**Calculated mean nearest-neighbour distance and maximum atomic spin moment of crystals that contain copper**

For 17 crystals that contain copper, I calculated the mean nearest-neighbour distance and maximum atomic spin moment with r2SCAN+rVV10 as implemented in the unnamed code. The results are collected in the following table. Unlike the other columns, the mean atomic mass was not calculated but obtained from the formula. I should add that these results say nothing about whether each crystal can actually be made. Some have not been made and exist only on paper.

| crystal | structure | mean nearest-neighbour distance (Å) | max. spin moment of an atom (μB) | mean atomic mass (u) |
|---|---|---|---|---|
| MnCdCu4Sn2S8 | Amm2 | 2.3327 | 4.2 | 57.2 |
| MnCu2SnS4 | I-42m | 2.3234 | 4.1 | 53.6 |
| KMnCuCl6 | P312 | 2.4659 | 3.9 | 41.1 |
| FeCuC2O6 | R-3 | 1.4489 | 3.8 | 23.9 |
| Sr3Fe2CuO6 | P4/mmm | 2.1225 | 3.3 | 44.5 |
| CrCuBr4 | P2/m | 2.5403 | 3.0 | 72.5 |
| Fe7Cu | Fm-3m | 2.5591 | 2.9 | 56.8 |
| Cu2ReCl6 | R-3 | 2.2401 | 1.7 | 58.4 |
| Sr2CuTeO6 | I4/m | 2.0675 | 0.7 | 46.2 |
| CuPb2TeO6 | I4/m | 2.0821 | 0.7 | 70.2 |
| NiCu3O4 | Fmmm | 1.8808 | 0.6 | 39.2 |
| MgCd3Cu2O6 | P31m | 1.9962 | 0.6 | 48.7 |
| ZnCuO2 | P-4m2 | 1.9508 | 0.6 | 40.2 |
| BaSrCu6O8 | Immm | 2.0144 | 0.6 | 45.9 |
| SrCuO2 | Cmcm | 2.0954 | 0.6 | 45.8 |
| K2CuCl4 | P4/mmm | 2.5341 | 0.6 | 40.5 |
| CuRh | WC type | 2.6120 | 0.5 | 83.2 |

The maximum atomic spin moments show no clear dependence on the mean nearest-neighbour distances in this table. A similar mean nearest-neighbour distance does not imply a similar maximum atomic spin moment, as Sr3Fe2CuO6 and SrCuO2 show: their mean nearest-neighbour distances are 2.1225 Å and 2.0954 Å, their maximum atomic spin moments 3.3 μB and 0.6 μB.